Fermi velocity and density of states near the Fermi level of crystals that contain nickel: calculated values

The table below lists the Fermi velocity and density of states near the Fermi level of 12 crystals that contain nickel, as they were calculated with WC in SIESTA. Before these calculations, the structures had been relaxed with a different method, PBE. The mean atomic mass was derived from the formula of each crystal rather than from the calculations.

```
crystal      structure  mean atomic mass (u)  mean Fermi velocity (×10⁵ m/s)  DOS within 0.2 eV of the Fermi level (states/eV per atom)
Ni3Pd            P-6m2                    71                             1.9                                                      2.104
FeCoNiPb         F-43m                    95                             2.0                                                      1.273
FeCoNiRe          Pmmm                    90                             2.3                                                      1.356
Ni3Pd       Cu3Au type                    71                             2.6                                                      1.709
ZnFeNiSn          P4mm                    75                             2.9                                                      0.780
NbNiSi    half-Heusler                    60                             3.0                                                      0.962
FeNi3       Cu3Au type                    58                             3.1                                                      0.725
FeNiB2            Amm2                    34                             3.5                                                      0.387
NiRu              R-3m                    80                             3.5                                                      1.401
MnNiTeSe          P3m1                    80                             3.9                                                      0.457
AlNiCu            Imm2                    50                             6.2                                                      0.477
AlNi         CsCl type                    43                             6.9                                                      0.423
```

Of all the crystals listed, AlNi had the highest Fermi velocity and Ni3Pd (P-6m2) the lowest. Crystals with a higher density of states near the Fermi level tended to have a lower Fermi velocity. One exception was NiRu: its density of states near the Fermi level was higher than that of ZnFeNiSn (1.401 states/eV per atom against 0.780 states/eV per atom), yet its Fermi velocity, 3.5 ×10⁵ m/s, was higher than the 2.9 ×10⁵ m/s of ZnFeNiSn.